Each of the 7 crystals of space group R3 in the table was calculated with revPBE in GPAW, and the columns give the band gap, lattice parameter c, volume per atom and density that came out.

```
crystal    band gap (eV)    c (Å)  volume per atom (Å³)  density (g/cm³)
Li2TaPO6           3.463  12.9119                   9.4              5.7
ScAl2InO6          3.413  13.5791                  10.5              4.9
LuAl2GaO6          3.504  13.9145                  10.5              6.2
YAl2GaO6           3.899  13.6358                  10.6              4.8
LuAlGa2O6          3.040  13.9101                  10.8              6.7
Li2TaSbO6          2.972  13.8610                  11.0              6.2
ScGaIn2O6          2.264  14.4629                  12.2              6.0
```

The largest lattice parameter c belongs to ScGaIn2O6 (14.4629 Å), the smallest lattice parameter c to Li2TaPO6 (12.9119 Å). Most crystals with a larger lattice parameter c also show a larger volume per atom, but this holds as a tendency rather than a rule. An example that breaks the trend is LuAl2GaO6, which has a larger lattice parameter c than Li2TaSbO6 (13.9145 Å and 13.8610 Å) but a volume per atom that is smaller (10.5 Å³ and 11.0 Å³).

As a rule, revPBE underestimates band gaps compared with measurement.